For 7 crystals that contain manganese, the table gives the mean nearest-neighbour distance and degree of spin polarisation near the Fermi level. These are calculated values, obtained with PBE in VASP 6.6.1.

```
crystal	structure	mean nearest-neighbour distance (Å)	degree of spin polarisation (%)
GdMn2Sb2	P-3m1	2.81	75.25
YMn2Sb2	P-3m1	2.79	69.42
Mn3NiTe4	C2/m	2.76	42.09
ScMn2Sb2	P-3m1	2.69	25.72
Mn4Sb3As	P-6m2	2.68	5.69
MnSe	NiAs type	2.68	11.50
MnCoNiPt	Pmmm	2.61	10.94
```

Crystals with a larger mean nearest-neighbour distance tend to have a higher degree of spin polarisation near the Fermi level as well, though the trend has exceptions. A case that breaks the pattern is Mn4Sb3As. Its mean nearest-neighbour distance of 2.68 Å is larger than the 2.61 Å of MnCoNiPt, and yet its degree of spin polarisation near the Fermi level, at 5.69 %, is lower than the 10.94 % of MnCoNiPt. Of all entries, GdMn2Sb2 has the highest degree of spin polarisation near the Fermi level (75.25 %) and Mn4Sb3As has the lowest degree of spin polarisation near the Fermi level (5.69 %).